# Crystals of space group Imma: density of states near the Fermi level, density and mean nearest-neighbour distance

For 10 crystals of space group Imma, density of states near the Fermi level, density and mean nearest-neighbour distance were calculated with LDA in VASP and are tabulated below. Mean atomic masses are taken from the formulas rather than computed.

| crystal | mean atomic mass (u) | DOS within 0.2 eV of the Fermi level (states/eV per atom) | density (g/cm³) | mean nearest-neighbour distance (Å) |
|---|---|---|---|---|
| AgPtPb | 170 | 0.65 | 14.7 | 2.80 |
| TiMoN | 53 | 0.61 | 7.6 | 2.01 |
| VMoN | 54 | 0.50 | 8.2 | 1.99 |
| Sn | 119 | 0.45 | 7.5 | 3.00 |
| HgPtPb | 201 | 0.42 | 15.7 | 2.80 |
| MgCuAg | 65 | 0.38 | 6.9 | 2.63 |
| MgCuHg | 96 | 0.31 | 9.4 | 2.67 |
| InPtPb | 172 | 0.27 | 13.3 | 2.78 |
| AlPtPb | 143 | 0.25 | 12.6 | 2.70 |
| MgZnCu | 51 | 0.23 | 6.0 | 2.60 |

A higher mean atomic mass tends to go with a larger mean nearest-neighbour distance. Compared with Sn, InPtPb has a higher mean atomic mass, 172 u against 119 u, but a smaller mean nearest-neighbour distance, 2.78 Å against 3.00 Å. A further exception is VMoN: its mean atomic mass is higher than that of MgZnCu (54 u vs. 51 u), yet its mean nearest-neighbour distance is smaller (1.99 Å vs. 2.60 Å). The mean nearest-neighbour distance is largest for Sn, at 3.00 Å, and smallest for VMoN, at 1.99 Å.